# Crystals of space group Cmmm compared by net spin moments per atom

For 8 crystals of space group Cmmm, the net spin moments per atom given here were calculated with AM05, using SIESTA 5.4.2. All structures used here were previously relaxed with PBE. Unlike the other columns, the mean atomic mass is obtained from the formula alone and not from the calculations.

```
crystal,mean atomic mass (u),net moment per atom (μB)
Mn2Hg2N,105.01,0.0
Mn2Zn2N,50.93,0.0
CoNiPdPt,104.78,0.8
CrNiPdPt,103.05,0.6
NbVO4,34.64,0.3
FeNiPdPt,104.01,1.1
La2TiAl3O9,36.71,0.1
TiVO4,27.13,0.2
```

A mean net spin moment per atom of 0.8 μB is found for the 3 entries that contain platinum, compared with 0.1 μB for the rest of the table. No consistent relation between the net spin moment per atom and the mean atomic mass can be seen in these data.